For 10 cobalt-doped crystals, the change in volume per atom, maximum atomic spin moment and density of states near the Fermi level were calculated with PBEsol using the unnamed code, and the results are collected in the table below.

| crystal | crystal structure | defect | change in volume (%) | max. spin moment of an atom (μB) | DOS within 0.4 eV of the Fermi level (states/eV per atom) |
|---|---|---|---|---|---|
| ThRu2 | I4_1/amd | Co-doped, +1% biaxial strain in the (001) plane, cell of 24 atoms | -0.832 | 0.68 | 1.137 |
| Ti3Ni13 | P-6m2 | Co-doped, cell of 48 atoms | -0.021 | 0.63 | 1.075 |
| Fe | bcc | Co-doped, cell of 32 atoms | 0.273 | 2.23 | 0.918 |
| MnFe2NiB2 | Fmm2 | Co-doped, cell of 36 atoms | -0.214 | 1.97 | 0.777 |
| MnRu2Sb | Heusler | Co-doped, cell of 32 atoms | -0.420 | 3.48 | 0.650 |
| MnAl | P4/mmm | Co-doped, cell of 32 atoms | -0.814 | 2.33 | 0.627 |
| V2O3 | R-3c | Co-doped, cell of 40 atoms | -0.283 | 1.63 | 0.590 |
| FeGe2 | I4/mcm | Co-doped, cell of 24 atoms | -0.152 | 1.38 | 0.547 |
| Mn3Al10 | P6_3/mmc | Co-doped, cell of 26 atoms | -0.248 | 1.11 | 0.504 |
| BaFeO3 | P6_3/mmc | Co-doped, cell of 30 atoms | -0.160 | 3.45 | 0.298 |

The largest change in volume per atom in the table belongs to Co-doped Fe, at 0.273 %, while the smallest is that of Co-doped ThRu2, at -0.832 %. The maximum atomic spin moment does not appear to follow the change in volume per atom in any consistent way across this set of crystals. The 4 crystals that contain iron have a mean change in volume per atom of -0.063 %, against -0.436 % for the remaining crystals.